**Minimum direct gaps of crystals that contain oxygen**

I calculated the minimum direct gaps of 11 crystals that contain oxygen with r2SCAN in VASP, and the results are in the table below. The crystal structures were relaxed beforehand with a different method, PBE. I added the mean atomic mass for comparison. It comes from the formula, not from the calculations.

```json
[
  {"crystal": "ZnIn2O4", "structure": "spinel", "mean atomic mass (u)": 51.29, "minimum direct gap (eV)": 1.7},
  {"crystal": "SnO2", "structure": "P6_222", "mean atomic mass (u)": 50.24, "minimum direct gap (eV)": 2.4},
  {"crystal": "AlAuO3", "structure": "C2/c", "mean atomic mass (u)": 54.39, "minimum direct gap (eV)": 2.0},
  {"crystal": "ScAlO3", "structure": "R3c", "mean atomic mass (u)": 23.99, "minimum direct gap (eV)": 5.4},
  {"crystal": "ZrTiZn2O6", "structure": "C2/m", "mean atomic mass (u)": 36.58, "minimum direct gap (eV)": 2.9},
  {"crystal": "KZn4SbO3", "structure": "P-6m2", "mean atomic mass (u)": 52.26, "minimum direct gap (eV)": 0.3},
  {"crystal": "Sr2GaAgO4", "structure": "P4/mmm", "mean atomic mass (u)": 52.10, "minimum direct gap (eV)": 2.2},
  {"crystal": "SiCO4", "structure": "P2_1", "mean atomic mass (u)": 17.35, "minimum direct gap (eV)": 7.1},
  {"crystal": "LaTi2AgO6", "structure": "P4/mmm", "mean atomic mass (u)": 43.85, "minimum direct gap (eV)": 2.5},
  {"crystal": "Al6Cd4SO12", "structure": "I-43m", "mean atomic mass (u)": 36.33, "minimum direct gap (eV)": 3.3},
  {"crystal": "SiGeO4", "structure": "P-42_1m", "mean atomic mass (u)": 27.45, "minimum direct gap (eV)": 3.4}
]
```

The minimum direct gap and the mean atomic mass mostly move in opposite directions here: when the minimum direct gap is larger, the mean atomic mass tends to be lower. AlAuO3 and ZnIn2O4 go against this. The minimum direct gap of AlAuO3 is larger (2.0 eV against 1.7 eV), but its mean atomic mass is higher than that of ZnIn2O4 (54.39 u against 51.29 u). Taking the 3 crystals that contain zinc on their own, their minimum direct gap averages 1.6 eV, against 3.5 eV for the rest.